For 7 crystals of space group P-3m1, the volumes per atom were calculated with PBE using VASP 6.6.1 and are given below. Only the chemical formula is needed for the mean atomic mass, so it is not a result of the calculations. Calculations with PBE typically give slightly larger volumes than measurement, and correspondingly slightly lower densities.

<table>
<tr><th>crystal</th><th>mean atomic mass (u)</th><th>volume per atom (Å³)</th></tr>
<tr><td>As2CO3</td><td>35.0</td><td>10.54</td></tr>
<tr><td>Ni3F2</td><td>42.8</td><td>11.78</td></tr>
<tr><td>KNbO2</td><td>41.0</td><td>13.18</td></tr>
<tr><td>Si7P</td><td>28.4</td><td>21.34</td></tr>
<tr><td>Li2Sb3</td><td>75.8</td><td>23.38</td></tr>
<tr><td>In2As3</td><td>90.9</td><td>28.38</td></tr>
<tr><td>Te</td><td>127.6</td><td>35.76</td></tr>
</table>

Crystals with a larger volume per atom mostly have a higher mean atomic mass as well. The tendency fails for Si7P and Ni3F2. Although Si7P has the larger volume per atom, 21.34 Å³ against 11.78 Å³, its mean atomic mass of 28.4 u is lower than the 42.8 u of Ni3F2.